## Crystals of space group P3m1: elastic constant C33 and transverse speed of sound

Each of the 12 crystals of space group P3m1 below appears with its elastic constant C33 and transverse speed of sound. The values come from calculations with GFN1-xTB in tblite.

| crystal | C33 (GPa) | transverse speed of sound (km/s) |
|---|---|---|
| SiC7 | 1012 | 9.64 |
| B2PN | 621 | 7.52 |
| GaInP2 | 148 | 2.77 |
| AlGa3SbP3 | 144 | 2.61 |
| AlGaIn2P4 | 143 | 2.77 |
| AlGaIn4P6 | 138 | 2.62 |
| Si2Sn | 135 | 2.81 |
| GaInAsP | 134 | 2.34 |
| Ga3AsP2 | 125 | 2.93 |
| Ge15Pb | 115 | 2.24 |
| GeSn | 98 | 1.47 |
| GaInAsP3 | 92 | 1.88 |

The transverse speed of sound ranges from 1.47 km/s for GeSn to 9.64 km/s for SiC7. As a rule, the crystals with the higher elastic constant C33 also show the higher transverse speed of sound. One exception involves AlGa3SbP3 and Ga3AsP2. Although AlGa3SbP3 has the higher elastic constant C33, with 144 GPa against 125 GPa, its transverse speed of sound of 2.61 km/s is lower than that of Ga3AsP2, 2.93 km/s. Of the crystals in the table, 7 contain gallium. Their mean transverse speed of sound is 2.56 km/s, against 4.74 km/s for the remainder.